Calculations with PBE in Quantum ESPRESSO gave the volume per atom, longitudinal speed of sound, density of states near the Fermi level and transverse speed of sound shown here for 6 crystals that contain mercury.

```
crystal  structure  volume per atom (Å³)  longitudinal speed of sound (km/s)  DOS within 0.2 eV of the Fermi level (states/eV per atom)  transverse speed of sound (km/s)
LiHgO       P4/mmm                13.858                                3.32                                                      0.209                              1.73
LiHg     CsCl type                18.620                                2.42                                                      0.313                              1.35
YHg      CsCl type                25.878                                3.32                                                      1.046                              1.71
CaHg     CsCl type                27.368                                2.93                                                      0.593                              1.66
LaHg     CsCl type                29.990                                2.76                                                      1.431                              1.30
BaHg     CsCl type                37.196                                2.32                                                      0.735                              1.31
```

Crystals with a higher transverse speed of sound tend to have a higher longitudinal speed of sound. An exception is LiHg: its transverse speed of sound is higher than that of LaHg (1.35 km/s against 1.30 km/s), but its longitudinal speed of sound is lower (2.42 km/s against 2.76 km/s). The transverse speed of sound is highest for LiHgO (1.73 km/s) and lowest for LaHg (1.30 km/s).